**Calculated volume per atom, band gap, formation energy and density for crystals of space group Cm that contain oxygen**

Using SIESTA 5.4.2 with vdW-DF-cx, we computed the volume per atom, band gap, formation energy and density of 11 crystals of space group Cm that contain oxygen. The table gives the values.

```
crystal       volume per atom (Å³)  band gap (eV)  formation energy (eV/atom)  density (g/cm³)
Mg2Zn3CdO6                    12.8           1.20                       −1.88             4.90
AlGaO3                        10.1           3.01                       −2.56             4.74
GaInO3                        12.2           1.01                       −1.75             6.32
HfAg2SnO4                     13.3           0.00                       −1.68             9.00
Mn3TlAuO8                     11.6           0.00                       −1.45             7.63
GeSnO2                        16.1           1.34                       −1.29             5.78
BaSr2CdFe2O6                  14.5           0.00                       −2.14             6.02
Na2HfSnO4                     15.7           0.46                       −2.07             5.38
MgZnO2                        12.0           2.02                       −2.31             4.19
GePbO2                        16.9           1.31                       −1.21             7.64
HfCu2SnO4                     13.5           0.00                       −1.61             7.50
```

There was a general trend in the table for the density to be lower when the band gap was larger. GePbO2 and BaSr2CdFe2O6 went against the tendency. The band gap was larger for GePbO2 (1.31 eV) than for BaSr2CdFe2O6 (0.00 eV), while the density of GePbO2 (7.64 g/cm³) was higher than that of BaSr2CdFe2O6 (6.02 g/cm³). We split the table into the 3 crystals that contain hafnium and the rest. Their mean band gaps were 0.15 eV and 1.24 eV.